### Maximum shift of a host atom and outward shift of the neighbours for a set of point defects in crystals that contain titanium

The table lists maximum shift of a host atom and outward shift of the neighbours for 11 point defects in crystals that contain titanium, calculated with GFN1-xTB in tblite.

| crystal | crystal structure | defect | max. shift of a host atom (Å) | mean outward shift of neighbours (Å) |
|---|---|---|---|---|
| Ti2C | Fd-3m | C vacancy, cell of 23 atoms | 0.0 | -0.01 |
| HfTi5C3N3 | Pm | N-on-C antisite (site 2 of 3), cell of 24 atoms | 0.1 | -0.01 |
| Ti5CN4 | C2/m | Ti vacancy (next to 1 C and 5 N), cell of 29 atoms | 0.1 | 0.11 |
| TiWMo2Se8 | P-6m2 | Se vacancy (site 4 of 4), cell of 35 atoms | 0.2 | -0.18 |
| Ti4VCrC4 | C2/m | Cr-on-Ti antisite (site 1 of 2), cell of 30 atoms | 0.1 | -0.03 |
| Ti4CN3 | Pmmm | N-on-C antisite, cell of 32 atoms | 0.0 | 0.01 |
| TiSeS | – | S-on-Se antisite, sheet, cell of 36 atoms | 0.0 | -0.03 |
| HfTi3N4 | Pmmm | Hf vacancy, cell of 31 atoms | 0.1 | 0.04 |
| TiVC2 | R-3m | C vacancy, cell of 27 atoms | 0.1 | -0.02 |
| HfTi3C2N2 | Pmm2 | Hf vacancy, cell of 31 atoms | 0.1 | 0.04 |
| TiSe2 | – | Se-on-Ti antisite, sheet, cell of 36 atoms | 0.1 | 0.01 |

The largest outward shift of the neighbours belongs to the Ti vacancy in Ti5CN4, at 0.11 Å, and the smallest outward shift of the neighbours to the Se vacancy in TiWMo2Se8, at -0.18 Å. No pattern connecting maximum shift of a host atom and outward shift of the neighbours emerges from this table.